The densities of states near the Fermi level of 16 crystals that contain phosphorus were calculated with CP2K at the PBE level and are collected in the table. The geometries used here come from an earlier relaxation with PBEsol. The mean atomic mass is not a calculated result but follows from the formula.

```
crystal             mean atomic mass (u)  DOS within 0.2 eV of the Fermi level (states/eV per atom)
Cd3BiP (Pmm2)                        115                                                       0.24
CaMnIrP2 (I-4m2)                      70                                                       0.44
Al2PN (P-4m2)                         25                                                       0.09
AlIn2P3 (P-3m1)                       58                                                       0.47
Lu2BiP (R-3m)                        147                                                       0.32
Nb2AsP (P-6m2)                        73                                                       0.24
Cd3SbP (Pmm2)                         98                                                       0.18
InPN2 (P3m1)                          43                                                       0.23
Mg3Cu3P4 (P-43m)                      39                                                       0.52
ZnCd5BiAsP2 (Amm2)                    97                                                       0.09
LaRu2P2 (I4/mmm)                      81                                                       0.46
TlSbPBr (R3m)                        109                                                       0.12
AlInSbP (R3m)                         74                                                       0.07
LaNi2P2 (I4/mmm)                      64                                                       0.36
In3AsPN (P3m1)                        77                                                       0.12
ScAl2P3 (P-6m2)                       32                                                       0.18
```

Of these crystals, Mg3Cu3P4 has the highest density of states near the Fermi level, at 0.52 states/eV per atom, whilst AlInSbP has the lowest density of states near the Fermi level, at 0.07 states/eV per atom. Knowing the density of states near the Fermi level of a crystal here says little about its mean atomic mass.